**Computed band gaps of crystals of space group Pmm2 that contain sulfur**

The following table collects the calculated band gaps of 9 crystals of space group Pmm2 that contain sulfur. The calculations were carried out in GPAW at the r2SCAN level. The crystal structures had previously been relaxed with rev-vdW-DF2. No calculation enters the mean atomic mass, which is given by the formula of each crystal.

```
crystal    band gap (eV)  mean atomic mass (u)
Pb4Se3S             0.55                137.22
VMo3Te6S2           0.00                 97.38
CrGaS2I2            0.87                 73.27
Ge4Se3S             0.60                 69.94
Ni2SI2O             0.00                 69.87
ReWMo2S8            0.00                 68.20
WMo3S8              0.97                 60.68
CrGaS2Br2           1.03                 57.61
TiSiS2              0.00                 35.02
```

For the crystals in the table, the mean atomic mass does not follow the band gap in any evident way.